# Overview of band gaps for crystals that contain boron

I've put the band gaps of 12 crystals that contain boron into the table below. The figures come from HSE06@PBE calculations run in GPAW 26.7.0. I should mention that the crystal structures were relaxed beforehand with rVV10, not with the method used here. Just to be clear, the mean atomic masses are not computed results but are simply derived from the formulae.

| crystal | structure | band gap (eV) | mean atomic mass (u) |
|---|---|---|---|
| AlB5N6 | P-62m | 5.191 | 13.8 |
| AlB2N3 | Amm2 | 4.540 | 15.1 |
| AlGa2B2N5 | Imm2 | 4.183 | 25.8 |
| AlBN2 | Amm2 | 4.147 | 16.5 |
| AlB3N4 | Amm2 | 4.125 | 14.4 |
| Al2BN3 | Amm2 | 3.643 | 17.8 |
| AgBP2S6 | C2 | 2.066 | 37.3 |
| Al2B2AsN3 | Pmm2 | 1.921 | 24.1 |
| B6SbN5 | R32 | 1.526 | 21.4 |
| AlGaB2As4 | Pmm2 | 1.452 | 52.3 |
| AlB3P4 | Amm2 | 1.197 | 22.9 |
| AlB3As4 | Amm2 | 1.034 | 44.9 |

Broadly, the higher the mean atomic mass, the smaller the band gap, though the rule is not strict. AlGa2B2N5 has a higher mean atomic mass than Al2BN3 (25.8 u against 17.8 u), but its band gap, 4.183 eV, is larger than that of Al2BN3, 3.643 eV. Going down the group in the series AlB3N4 4.125 eV, AlB3P4 1.197 eV, AlB3As4 1.034 eV, the band gap falls at every step.